**Band gaps computed for crystals that contain gallium**

The table below lists the band gaps of 12 crystals that contain gallium, calculated with PBE0 in VASP 6.6.1. The geometries used here come from an earlier relaxation with PBEsol. The mean atomic mass follows from the formula alone and is not computed.

| crystal | mean atomic mass (u) | band gap (eV) |
|---|---|---|
| AlGa2InO6 (P-3m1) | 37.72 | 4.6 |
| Sc3Ga2InN6 (P2/m) | 39.43 | 3.2 |
| LiGa2CuS4 (Aem2) | 42.27 | 3.1 |
| BaSrVGaO6 (F-43m) | 44.16 | 3.6 |
| AlGaIn2O4 (P-3m1) | 48.79 | 0.0 |
| Ga3InP4 (P-43m) | 55.99 | 2.8 |
| Al2GaIn2As3P2 (Pm) | 64.00 | 2.4 |
| Ga3InAs4 (P-43m) | 77.96 | 1.6 |
| Ga2CdSe4 (I-4) | 81.11 | 3.1 |
| TaGaCd2As4 (Pmm2) | 96.90 | 1.1 |
| Ga3InSb4 (P-43m) | 101.38 | 1.2 |
| GaIn3Sb4 (P-43m) | 112.65 | 1.2 |

- The band gap is largest for AlGa2InO6 and smallest for AlGaIn2O4, at 4.6 eV and 0.0 eV respectively.
- A larger band gap mostly goes with a lower mean atomic mass in this table.
- An exception: Ga2CdSe4 has a larger band gap than AlGaIn2O4 (3.1 eV and 0.0 eV), but the mean atomic mass of Ga2CdSe4, 81.11 u, is higher than that of AlGaIn2O4, 48.79 u.
- Consider Ga3InP4 2.8 eV, Ga3InAs4 1.6 eV, Ga3InSb4 1.2 eV. Only one element is exchanged, each time for the next one down the group, and the band gap falls every time.